For 12 crystals of space group R3m that contain carbon we calculated the lattice parameter a and Fermi velocity with PBE, running the unnamed code, and the results are summarised below.

\begin{tabular}{lrr}
\hline
crystal & a (Å) & mean Fermi velocity (×10⁵ m/s) \\
\hline
HfTaCN & 3.1915 & 7.53 \\
TiWGeC & 3.1070 & 4.29 \\
TaWSiC & 3.1064 & 4.15 \\
TaVSiC & 3.0382 & 3.39 \\
TiTaSiC & 3.0787 & 4.08 \\
TiVWC & 2.9511 & 2.30 \\
Si3C & 3.4036 & 6.49 \\
TiWSiC & 3.0696 & 3.82 \\
TaNbSiC & 3.1640 & 4.80 \\
TaNbCN & 3.1530 & 7.67 \\
HfTiCN & 3.1560 & 6.41 \\
HfNbCN & 3.1952 & 6.49 \\
\hline
\end{tabular}

On the whole, the lattice parameter a is larger where the Fermi velocity is higher. Not every pair fits. TaNbCN has a Fermi velocity of 7.67 ×10⁵ m/s and Si3C one of 6.49 ×10⁵ m/s, yet the lattice parameter a of TaNbCN (3.1530 Å) is smaller than that of Si3C (3.4036 Å).

Calculations of this kind do not show whether all of these crystals can be made, and some exist only on paper.